For 13 crystals of the Cu3Au type, the density, transverse speed of sound, Poisson's ratio and density of states near the Fermi level were calculated with r2SCAN, using VASP. The results are given in the table below.

```
crystal  density (g/cm³)  transverse speed of sound (km/s)  Poisson's ratio  DOS within 0.2 eV of the Fermi level (states/eV per atom)
VRh3               11.07                             3.899            0.249                                                       0.56
YNi3                7.84                             2.679            0.311                                                       0.76
ZrPd3              10.64                             2.802            0.306                                                       0.42
FeNi3               8.88                             3.425            0.288                                                       0.60
Fe3As               7.91                             2.925            0.314                                                       0.40
CaTl3               9.64                             1.219            0.326                                                       0.53
Al3Cu               4.09                             3.305            0.311                                                       0.34
TaHg3              16.29                             1.618            0.347                                                       0.33
LaIn3               7.40                             2.049            0.262                                                       0.51
Pt3Sn              17.87                             1.933            0.364                                                       0.28
Ti3Hg               8.15                             2.585            0.310                                                       1.21
SrCa3               1.86                             1.999            0.297                                                       1.23
Pt3Pb              19.13                             1.561            0.389                                                       0.26
```

The transverse speed of sound ranges from 1.219 km/s for CaTl3 to 3.899 km/s for VRh3. The transverse speed of sound and the Poisson's ratio mostly move in opposite directions. A crystal with a higher transverse speed of sound usually has a lower Poisson's ratio. Comparing Fe3As with SrCa3 shows an exception. The transverse speed of sound of Fe3As is higher (2.925 km/s against 1.999 km/s), while its Poisson's ratio is higher (0.314 against 0.297).